# Computed change in volume per atom and maximum gap near the Fermi level of point defects in crystals that contain sulfur

Collected below are the change in volume per atom and maximum gap near the Fermi level of 8 point defects in crystals that contain sulfur, obtained from PBE calculations carried out with VASP 6.6.1.

```
crystal     crystal structure                                              defect  change in volume (%)  max. gap near the Fermi level (eV)
PbS                 rock salt                                              25% Au                -0.392                                0.20
ZnS                    P6_3mc  6.25% Cl, +2.4% biaxial strain in the (0001) plane                 1.035                                1.81
ScCuSO                   Pmm2                                              25% Zn                 0.923                                0.34
Cd4Se3S                 P-43m                          Te-doped, cell of 32 atoms                 2.043                                0.54
Zn4SeS3                    Pm                                              25% Ga                 5.377                                0.71
NaYS2                    R-3m                          Bi-doped, cell of 28 atoms                 0.950                                2.55
CdZnS2                  P-4m2                                            12.5% In                 1.412                                1.20
Mg2Pb4SeS5               P3m1                          Au-doped, cell of 36 atoms                -1.288                                0.77
```

Across these crystals, change in volume per atom and maximum gap near the Fermi level appear to vary independently of one another. At the upper end of the change in volume per atom values stands Zn4SeS3 with 25% Ga with 5.377 %. The lower end is held by Au-doped Mg2Pb4SeS5, with -1.288 %. Splitting the table, one finds a mean change in volume per atom of 2.608 % among the 3 crystals that contain zinc and of 0.447 % among the others.